**Table of work function and mean nearest-neighbour distance for films with (10-10) faces**

For 13 films with (10-10) faces, work function and mean nearest-neighbour distance were computed using PBEsol in GPAW, and the results are collected below.

| crystal | crystal structure | film | work function (eV) | mean nearest-neighbour distance (Å) |
|---|---|---|---|---|
| CsC8(10-10) | P6/mmm | 17.2 Å | 2.83 | 1.619 |
| TiMoN2(10-10) | P-3m1 | 4.9 Å | 4.40 | 2.033 |
| MoC(10-10) | NiAs type | 5.0 Å | 4.62 | 2.091 |
| MoN(10-10) | NiAs type | 7.5 Å | 4.17 | 2.106 |
| Al3NiCu2(10-10) | P-3m1 | 7.1 Å | 4.37 | 2.462 |
| AlCu(10-10) | R-3m | 4.0 Å | 4.52 | 2.478 |
| HfGaCo(10-10) | P-62m | 17.9 Å | 4.18 | 2.514 |
| Al3Cu(10-10) | P-3m1 | 9.6 Å | 4.09 | 2.552 |
| Pd(10-10) | – | 9 Å, Pd at the surface | 5.30 | 2.659 |
| Ge2TeS(10-10) | – | 7 Å, S at the surface | 4.81 | 2.672 |
| AlCd(10-10) | R-3m | 6.0 Å | 4.30 | 2.891 |
| CsY(10-10) | – | 8 Å, Cs at the surface | 2.30 | 3.488 |
| Cs5K2Y7(10-10) | – | 8 Å, K at the surface | 2.41 | 3.492 |

Within this set, the mean nearest-neighbour distance cannot be read off from the work function. At 3.492 Å, the mean nearest-neighbour distance of Cs5K2Y7(10-10) is the largest in the set, while CsC8(10-10) sits at the bottom with 1.619 Å.